This page collects 13 crystals of space group Cm together with their density of states near the Fermi level and volume per atom, which we calculated with PBE using GPAW 26.7.0. While the other values are calculated, the mean atomic mass is read off from the composition given by the formula.

```
crystal     DOS within 0.2 eV of the Fermi level (states/eV per atom)  mean atomic mass (u)  volume per atom (Å³)
PbBi3                                                            0.66                 208.5                  35.7
ZnFePBr                                                          0.61                  58.0                  18.8
InBSb2                                                           0.45                  92.3                  22.5
NiCu4Ag                                                          0.42                  70.1                  12.8
TaNb2VC2                                                         0.38                  73.6                  13.4
TaSi4C5                                                          0.31                  35.3                  11.3
Al5Cu3AgAu                                                       0.23                  63.0                  15.6
CuAgGeSe3                                                        0.17                  80.2                  24.4
W2Si3Ge                                                          0.13                  87.4                  14.1
W3Si5Ge                                                          0.12                  85.0                  14.0
W2MoSi5Ge                                                        0.11                  75.2                  14.0
SiGe2Pb                                                          0.09                  95.1                  27.1
Ge9Pb                                                            0.08                  86.1                  25.6
```

Knowing the mean atomic mass of a crystal here does not tell you much about its density of states near the Fermi level, since the two are not related in any obvious way.